Calculations with PET-OMAD-S in UPET gave the volume per atom and formation energy of 10 crystals that contain tantalum, which are listed in the table. Mean atomic masses were taken from the formulas, not from the calculations.

\begin{tabular}{lrrrr}
\hline
crystal & structure & volume per atom (Å³) & formation energy (eV/atom) & mean atomic mass (u) \\
\hline
TiTa & Cmmm & 16.98 & 0.05 & 114.4 \\
TaAl & P3m1 & 16.95 & -0.03 & 104.0 \\
TaAlAg2 & Pccm & 16.66 & 0.05 & 105.9 \\
Ti2TaNbAl4 & I4/mmm & 16.09 & -0.33 & 59.7 \\
TaAl4W & Cmmm & 15.50 & -0.04 & 78.8 \\
TaWMo2P4 & Pmm2 & 14.46 & -0.75 & 85.1 \\
TiTaSiC3 & C222 & 12.42 & -0.02 & 48.8 \\
TaZnCdN3 & C2/m & 11.44 & -0.34 & 66.8 \\
HfTaNbN3 & P3m1 & 10.74 & -1.40 & 82.4 \\
TaW3N4 & Amm2 & 10.25 & -0.57 & 98.6 \\
\hline
\end{tabular}

Of all entries, TiTa had the largest volume per atom, at 16.98 Å³, and TaW3N4 the smallest, at 10.25 Å³. In most pairs of crystals, the one with the larger volume per atom also had the higher formation energy. Ti2TaNbAl4 and TiTaSiC3 did not fit this. The volume per atom of Ti2TaNbAl4 was larger (16.09 Å³ against 12.42 Å³), but its formation energy, -0.33 eV/atom, was lower than the -0.02 eV/atom of TiTaSiC3. TaWMo2P4 compared with TaZnCdN3 is an exception too. Although the volume per atom of TaWMo2P4 is larger (14.46 Å³ against 11.44 Å³), its formation energy is lower: -0.75 eV/atom against -0.34 eV/atom. The mean volume per atom was 10.81 Å³ for the 3 crystals that contain nitrogen and 15.58 Å³ for the rest.